We calculated the ionisation energy, band gap and electron affinity of 7 films with (100) faces that contain phosphorus. The method was HSE06@PBE, and the program was GPAW 26.7.0. The results are in the table. We did not relax the structures here. That had been done earlier with LDA.

```
crystal       crystal structure    film  ionisation energy (eV)  band gap (eV)  electron affinity (eV)
Ga3AsP2(100)              I-4m2   5.8 Å                    5.57          0.796                   4.776
GaAlP2(100)               P-4m2  17.3 Å                    5.96          1.793                   4.163
Al3AsP2(100)               Imm2   7.8 Å                    6.10          2.052                   4.046
Al3As2P(100)              I-4m2   7.9 Å                    5.89          1.890                   3.999
B3PN2(100)                 Imm2   5.5 Å                    6.53          2.755                   3.771
GaIn2P3(100)               Imm2   8.0 Å                    5.66          1.952                   3.703
In3AsP2(100)               Imm2   4.2 Å                    5.64          2.264                   3.375
```

We saw a tendency in the table. Where the electron affinity was larger, the band gap was mostly smaller. Al3AsP2(100) went against this. Its electron affinity was larger than that of Al3As2P(100) (4.046 eV against 3.999 eV). Yet its band gap was larger: 2.052 eV against 1.890 eV. Among the crystals that contain gallium, 3 in all, the band gap averaged 1.514 eV. The remaining crystals averaged 2.240 eV.